The table lists the band gaps of 12 crystals that contain oxygen, calculated with HSE06 in the unnamed plane-wave code. The mean atomic mass column is obtained from composition alone, not from the calculations.

\begin{tabular}{lrr}
\hline
crystal & mean atomic mass (u) & band gap (eV) \\
\hline
SrO (P6\_3/mmc) & 51.81 & 4.00 \\
MgO (CsCl type) & 20.15 & 4.24 \\
MgO2H2 (P-3m1) & 11.66 & 6.16 \\
BaTiO3 (R3m) & 46.64 & 3.89 \\
MgO (NiAs type) & 20.15 & 6.21 \\
Al2O3 (R3m) & 20.39 & 6.06 \\
SnO (P4/nmm) & 67.35 & 0.73 \\
Si2N2O (Cmc2\_1) & 20.04 & 6.54 \\
GeO2 (rutile) & 34.88 & 3.82 \\
TeO2 (P2\_12\_12\_1) & 53.20 & 4.25 \\
La2O3 (P-62m) & 65.16 & 2.76 \\
ZnAl2O4 (spinel) & 26.19 & 5.98 \\
\hline
\end{tabular}

The band gap of Si2N2O, 6.54 eV, is the maximum of the set. The minimum, 0.73 eV, belongs to SnO. The data show a general trend of band gap falling with increasing mean atomic mass. Compared with GeO2, TeO2 has a higher mean atomic mass (53.20 u against 34.88 u), while its band gap is larger (4.25 eV against 3.82 eV).